### Results for crystals that contain zinc: formation energy, volume per atom and minimum direct gap

For 14 crystals that contain zinc, formation energy, volume per atom and minimum direct gap were calculated with rVV10 in the unnamed code and are given in the table.

```
crystal             formation energy (eV/atom)  volume per atom (Å³)  minimum direct gap (eV)
CsLiZnF4 (P4/mmm)                        -2.62                16.436                      4.8
ZnSnSe2 (P-6m2)                          -0.38                31.155                      0.4
ZnSiSe3 (Cm)                             -0.34                24.636                      0.3
ZnPbTe2 (P6_3mc)                         -0.31                34.287                      1.0
ZnGeSn2O4 (P4/nmm)                       -1.30                16.308                      1.0
HfZnGe2O5 (P3m1)                         -1.86                15.218                      0.2
MgZn2Sn3O6 (P3m1)                        -1.50                16.029                      0.9
ZnPbTeSe (R3m)                           -0.29                33.125                      1.1
MgZnSn2O4 (P4/nmm)                       -1.64                15.558                      1.6
ZnWO4 (P2/c)                             -2.12                11.402                      2.8
Zn2Al2Se5 (P-3m1)                        -0.65                23.346                      0.5
ZnS (Cmcm)                               -0.54                19.221                      1.8
ZnPbTe2 (P3m1)                           -0.26                37.451                      1.2
CdZnS2 (P-6m2)                           -0.52                25.466                      0.6
```

On the whole, a larger volume per atom went with a higher formation energy in this table. The comparison of CsLiZnF4 with MgZnSn2O4 ran the other way. With 16.436 Å³ against 15.558 Å³, CsLiZnF4 had the larger volume per atom, yet its formation energy of -2.62 eV/atom was lower than the -1.64 eV/atom of MgZnSn2O4.

The formation energy ranged from -2.62 eV/atom for CsLiZnF4 to -0.26 eV/atom for ZnPbTe2 (P3m1). A similar volume per atom (16.436 Å³ for CsLiZnF4, 16.308 Å³ for ZnGeSn2O4) did not mean a similar formation energy, which came out as -2.62 eV/atom and -1.30 eV/atom. The calculations did not settle whether all of these crystals can be made, and some have never been made.